Calculations with LDA in Quantum ESPRESSO gave the density of states near the Fermi level, formation energy, lattice parameter a and density of 9 crystals of space group I4/mmm that contain nitrogen shown in the table. Densities from LDA are usually slightly too high, because its volumes are slightly smaller than measured.

```
crystal    DOS within 0.2 eV of the Fermi level (states/eV per atom)  formation energy (eV/atom)  a (Å)  density (g/cm³)
W4N3                                                             0.7                     −0.2884  4.201            17.15
Mo4N3                                                            0.9                     −0.5620  4.205             9.57
Nb4N3                                                            0.4                     −1.3861  4.336             8.56
Ti2Nb2CN3                                                        0.4                     −1.5814  4.300             7.03
Hf4NbN5                                                          0.3                     −2.0446  3.140            13.26
ZrTi4N5                                                          0.4                     −2.1415  3.020             6.05
Hf4TiN5                                                          0.3                     −2.1723  3.125            12.79
YSc2N3                                                           0.0                     −2.1814  3.245             5.09
ZrHf4N5                                                          0.3                     −2.1899  3.164            12.95
```

Formation energy: maximum −0.2884 eV/atom for W4N3, minimum −2.1899 eV/atom for ZrHf4N5. Crystals with a higher formation energy tend to have a higher density of states near the Fermi level. W4N3 departs from the tendency relative to Mo4N3: formation energy −0.2884 eV/atom against −0.5620 eV/atom, density of states near the Fermi level 0.7 states/eV per atom against 0.9 states/eV per atom. Its density of states near the Fermi level is thus lower although its formation energy is higher. ZrTi4N5 and YSc2N3 have nearly the same formation energy (−2.1415 eV/atom and −2.1814 eV/atom) but clearly different density of states near the Fermi level (0.4 states/eV per atom and 0.0 states/eV per atom). Mean formation energy: −2.1356 eV/atom for the 3 crystals that contain hafnium, −1.3568 eV/atom for the rest.